### Table: Debye temperature and mean nearest-neighbour distance for crystals of four elements

I calculated the Debye temperature and mean nearest-neighbour distance of 8 crystals of four elements with PBEsol in VASP 6.6.1. The results are in the table.

| crystal | structure | elastic Debye temperature (K) | mean nearest-neighbour distance (Å) |
|---|---|---|---|
| Ba2NbSnO6 | Fm-3m | 424.9 | 2.20 |
| Ti2Pt2SiGe | P-4m2 | 349.0 | 2.54 |
| Rb2AgBiCl6 | Fm-3m | 165.0 | 2.86 |
| In2CdSnAs4 | I-42m | 231.6 | 2.63 |
| Al3CoNiPt | P4mm | 421.0 | 2.50 |
| AlCuIrRu | P4mm | 405.1 | 2.53 |
| Lu2ScInN4 | I-4m2 | 527.5 | 2.29 |
| MgHgSn2As4 | I-4 | 216.6 | 2.62 |

The mean nearest-neighbour distance is largest for Rb2AgBiCl6 (2.86 Å) and smallest for Ba2NbSnO6 (2.20 Å). On the whole, the Debye temperature is lower where the mean nearest-neighbour distance is larger. In2CdSnAs4 and MgHgSn2As4 go against this. The mean nearest-neighbour distance of In2CdSnAs4 is larger (2.63 Å against 2.62 Å), but its Debye temperature is higher (231.6 K against 216.6 K).